Here are volume per atom, density and formation energy for 17 crystals that contain arsenic. The calculations used LDA and were carried out in Quantum ESPRESSO 7.5. The mean atomic mass is derived from the formula, not from the calculations.

\begin{tabular}{lrrrrr}
\hline
crystal & structure & volume per atom (Å³) & density (g/cm³) & mean atomic mass (u) & formation energy (eV/atom) \\
\hline
Al3As2P & Imm2 & 21.561 & 3.36 & 43.63 & -0.5096 \\
Al4AsP3 & Pm-3m & 16.193 & 3.53 & 34.47 & -0.3376 \\
AlAs & wurtzite & 22.373 & 3.78 & 50.95 & -0.4636 \\
Mg2Ge2SbAs2P & C2 & 24.641 & 4.18 & 62.06 & -0.1971 \\
GaAl3As4 & R3m & 22.309 & 4.19 & 56.29 & -0.4272 \\
Al3In2As3P2 & R3m & 23.283 & 4.26 & 59.73 & -0.3638 \\
Zn2AsHO5 & P-1 & 11.001 & 4.81 & 31.85 & -1.5535 \\
Al2InSb2As & P3m1 & 28.013 & 4.81 & 81.20 & -0.1847 \\
AlGa6InAs6P2 & Cm & 22.083 & 5.04 & 66.98 & -0.3219 \\
Li2CuAs & Heusler & 12.387 & 5.11 & 38.09 & -0.3540 \\
CsHgAs3O6 & R3 & 18.994 & 5.20 & 59.48 & -1.2888 \\
In3AsP2 & P3m1 & 25.525 & 5.22 & 80.22 & -0.2034 \\
In2AsP & I-42d & 25.981 & 5.36 & 83.88 & -0.2073 \\
GaIn2As2P & I-4m2 & 24.634 & 5.39 & 80.03 & -0.2281 \\
Ga2SbAs & P-4m2 & 24.825 & 5.62 & 84.03 & -0.1941 \\
Zr5Sb3As & P6\_3/mcm & 20.211 & 8.18 & 99.59 & -0.9459 \\
Hf2AsC & R-3m & 15.161 & 12.16 & 110.98 & -1.0074 \\
\hline
\end{tabular}

The volume per atom ranges from 11.001 Å³ for Zn2AsHO5 to 28.013 Å³ for Al2InSb2As. The formation energies mostly follow the volumes per atom. A crystal with a larger volume per atom usually has a higher formation energy. Compare Al3As2P with Li2CuAs. The volume per atom of Al3As2P, 21.561 Å³, is larger than the 12.387 Å³ of Li2CuAs. The formation energy of Al3As2P, −0.5096 eV/atom, is lower than the −0.3540 eV/atom of Li2CuAs. This goes against the tendency. For the 6 crystals that contain indium, the volume per atom averages 24.920 Å³. For all others it averages 19.060 Å³.